Calculated with LDA in SIESTA, the volume per atom and formation energy of 9 crystals of space group R3m that contain selenium are summarized in the following table. Mean atomic masses were taken from the formulas and are not results of the calculations.

| crystal | volume per atom (Å³) | mean atomic mass (u) | formation energy (eV/atom) |
|---|---|---|---|
| Mg5SeS4 | 23.115 | 32.9 | -1.467 |
| In2SeS | 26.660 | 85.2 | -0.589 |
| ScGe2BiSe5 | 24.351 | 88.2 | -0.688 |
| Sc2HgTe2Se2 | 29.125 | 100.5 | -0.869 |
| ScBiTeSe2 | 27.009 | 107.9 | -0.902 |
| AlGaTl2Te2Se2 | 29.196 | 114.8 | -0.242 |
| BiAsTe2Se | 28.496 | 123.6 | -0.174 |
| Sn3Pb4Se7 | 27.340 | 124.1 | -0.543 |
| Ge2Bi4Te5Se3 | 29.365 | 132.6 | -0.235 |

At 29.365 Å³, the volume per atom of Ge2Bi4Te5Se3 is the largest in the table. That of Mg5SeS4, 23.115 Å³, is the smallest. There is a clear tendency for the volume per atom to be larger in crystals whose mean atomic mass is higher.

One departure from this trend involves Sn3Pb4Se7 and Sc2HgTe2Se2: although the mean atomic mass of Sn3Pb4Se7 is higher (124.1 u versus 100.5 u), its volume per atom, 27.340 Å³, is smaller than that of Sc2HgTe2Se2, 29.125 Å³. Separating the 5 crystals that contain tellurium from the rest gives mean volumes per atom of 28.638 Å³ and 25.366 Å³, respectively.